Listed are 6 point defects in crystals that contain oxygen with their maximum atomic spin moment, distance to the site's neighbours and change in volume per atom, all calculated with CAM-B3LYP as implemented in the unnamed code.

| crystal | crystal structure | defect | max. spin moment of an atom (μB) | mean distance to neighbours (Å) | change in volume (%) |
|---|---|---|---|---|---|
| SrBi2O6 | P-31m | Ge-doped, cell of 27 atoms | 0.166 | 1.894 | -3.164 |
| Ta2O5 | Cmmm | Pd-doped, cell of 28 atoms | 0.357 | 1.943 | -0.785 |
| WO3 | P4/ncc | Ru-doped, cell of 32 atoms | 0.959 | 1.846 | -0.772 |
| GeO2 | P4_12_12 | Cu-doped, cell of 24 atoms | 1.143 | 1.794 | -0.733 |
| HfO2 | P4_2/nmc | 6.25% W | 1.161 | 2.025 | -0.759 |
| NiO | R-3m | S-doped, cell of 28 atoms | 1.708 | 2.244 | 4.258 |

S-doped NiO has the largest maximum atomic spin moment in the table (1.708 μB), and Ge-doped SrBi2O6 has the smallest maximum atomic spin moment (0.166 μB). In general, the change in volume per atom is larger where the maximum atomic spin moment is larger. HfO2 with 6.25% W and Cu-doped GeO2 go against this tendency: HfO2 with 6.25% W has the larger maximum atomic spin moment (1.161 μB against 1.143 μB), yet its change in volume per atom is smaller (-0.759 % against -0.733 %).